**Density of states near the Fermi level and substitution energy across nitrogen-doped crystals that contain carbon**

Logged here are 6 nitrogen-doped crystals that contain carbon with their density of states near the Fermi level and substitution energy, computed at the PBE level using SIESTA 5.4.2.

```
crystal  crystal structure                     defect  DOS within 0.4 eV of the Fermi level (states/eV per atom)  substitution energy (eV)
La2C3                I-43d  N-doped, cell of 40 atoms                                                      0.568                    -1.745
ZrHf2C3               Immm  N-doped, cell of 30 atoms                                                      0.143                    -2.387
TaSiC2              P6_3mc  N-doped, cell of 48 atoms                                                      0.277                    -1.864
Ti2CS             P6_3/mmc  N-doped, cell of 32 atoms                                                      0.316                    -1.639
ZnSiCS                 R3m  N-doped, cell of 28 atoms                                                      0.176                    -2.332
LiB2C4                Cmmm  N-doped, cell of 28 atoms                                                      0.100                    -2.744
```

The highest substitution energy in the table belongs to N-doped Ti2CS (-1.639 eV), and the lowest to N-doped LiB2C4 (-2.744 eV). By and large, the substitution energy rises with the density of states near the Fermi level. Crystals whose density of states near the Fermi level is higher tend to have a substitution energy that is higher. It does not hold for N-doped La2C3 against N-doped Ti2CS: density of states near the Fermi level 0.568 states/eV per atom against 0.316 states/eV per atom, but substitution energy -1.745 eV against -1.639 eV, so the substitution energy of N-doped La2C3 is lower. The defects are neutral, and their energies are for atoms exchanged with the pure elements.